Listed below are 17 selenium-doped crystals together with their density of states near the Fermi level and substitution energy. These values were obtained from calculations with r2SCAN performed in VASP 6.6.1.

```
crystal    crystal structure                      defect  DOS within 0.4 eV of the Fermi level (states/eV per atom)  substitution energy (eV)
AlB3Sb2P2               Cmm2  Se-doped, cell of 32 atoms                                                        0.1                       0.9
In2SbP                   R3m  Se-doped, cell of 28 atoms                                                        0.1                      -0.5
ReB2                P6_3/mmc  Se-doped, cell of 24 atoms                                                        0.1                       5.2
CaCuO2                P4/mmm  Se-doped, cell of 32 atoms                                                        0.2                       4.5
Th3YP8                    Pm  Se-doped, cell of 24 atoms                                                        0.2                      -1.9
La2CuO4               I4/mmm  Se-doped, cell of 35 atoms                                                        0.3                       5.7
WP2                     C2/m  Se-doped, cell of 36 atoms                                                        0.3                       1.2
ZrN                rock salt  Se-doped, cell of 54 atoms                                                        0.3                       4.4
AuSnSb                 P2_13  Se-doped, cell of 24 atoms                                                        0.3                      -0.3
HfTi2CN2              I4/mmm  Se-doped, cell of 30 atoms                                                        0.4                       3.6
MgPt5P                P4/mmm  Se-doped, cell of 28 atoms                                                        0.4                       2.1
Zr2S               CdI2 type  Se-doped, cell of 27 atoms                                                        0.4                       1.0
Ti2AlN              P6_3/mmc  Se-doped, cell of 32 atoms                                                        0.4                       5.1
WN                   WC type  Se-doped, cell of 36 atoms                                                        0.5                       4.2
Ba2IrO4               I4/mmm  Se-doped, cell of 35 atoms                                                        0.5                       2.9
BaN2                    C2/c  Se-doped, cell of 24 atoms                                                        0.5                       0.5
VRuN                   I-4m2  Se-doped, cell of 30 atoms                                                        0.7                       2.9
```

- Of the crystals in the table, Se-doped La2CuO4 had the highest substitution energy, at 5.7 eV, and Se-doped Th3YP8 the lowest, at -1.9 eV.
- No clear relation between the substitution energy and the density of states near the Fermi level was evident in this table.
- Among the crystals in the table, 5 contain phosphorus. Their mean substitution energy was 0.4 eV, while that of the others was 3.3 eV.

The defects carried no charge, and their energies were referenced to the pure elements as the source and sink of atoms.